The band gap, formation energy and mean nearest-neighbour distance of 10 crystals of space group I4_1/amd follow. They were calculated with VASP, using r2SCAN.

| crystal | band gap (eV) | formation energy (eV/atom) | mean nearest-neighbour distance (Å) |
|---|---|---|---|
| Al2Ni | 0.0 | -0.389 | 2.477 |
| CrB | 0.0 | -0.396 | 1.959 |
| InCuSe2 | 0.0 | -0.353 | 2.672 |
| NbWSi4 | 0.0 | -0.370 | 2.649 |
| TaO2 | 0.0 | -2.800 | 2.008 |
| AgSbS2 | 0.0 | -0.195 | 2.733 |
| NaBiTe2 | 0.6 | -0.602 | 3.139 |
| ZrS2 | 0.6 | -1.709 | 2.543 |
| LaVO4 | 3.4 | -3.333 | 1.841 |
| YPO4 | 6.6 | -3.363 | 1.667 |

The band gap and the formation energy tend to move in opposite directions. A larger band gap usually comes with a lower formation energy. Compare NaBiTe2 and TaO2. The band gap of NaBiTe2 is larger: 0.6 eV against 0.0 eV. But its formation energy is higher: -0.602 eV/atom against -2.800 eV/atom.